**Calculated minimum direct gaps for crystals that contain selenium**

The minimum direct gaps given here for 15 crystals that contain selenium were obtained by calculation, using LDA as implemented in Elk 10.4.9. All crystal structures in this set come from an earlier relaxation with r2SCAN+rVV10. Unlike the other columns, the mean atomic mass was not calculated but taken from the formula of each crystal.

| crystal | minimum direct gap (eV) | mean atomic mass (u) |
|---|---|---|
| W4Te7Se (P3m1) | 0.606 | 142.29 |
| Pb2TeSe (Pmn2_1) | 0.423 | 155.24 |
| WMoSe4 (P-6m2) | 1.264 | 99.28 |
| Se2C (Cmce) | 1.947 | 56.65 |
| Mo4Te7Se (P3m1) | 0.604 | 113.00 |
| MoSe2 (R3m) | 1.470 | 84.63 |
| W2Mo2Se7S (P3m1) | 0.740 | 95.37 |
| Se2C (Pa-3) | 2.390 | 56.65 |
| WSe2 (P6_3/mmc) | 1.480 | 113.93 |
| PbSe (P4/nmm) | 0.688 | 143.09 |
| Pb2SeS (P4/nmm) | 0.202 | 131.36 |
| Ge2Sn2Te3Se (Pm) | 0.467 | 105.56 |
| MoSe2 (P6_3/mmc) | 1.393 | 84.63 |
| Ge2SeS (Pmn2_1) | 1.003 | 64.07 |
| Se2C (rutile) | 2.099 | 56.65 |

The mean atomic mass and the minimum direct gap tend to run in opposite directions here: a higher mean atomic mass usually comes with a smaller minimum direct gap. WSe2 and W2Mo2Se7S go against this tendency. The mean atomic mass of WSe2 (113.93 u) is higher than that of W2Mo2Se7S (95.37 u), yet its minimum direct gap (1.480 eV) is larger than the minimum direct gap of W2Mo2Se7S (0.740 eV).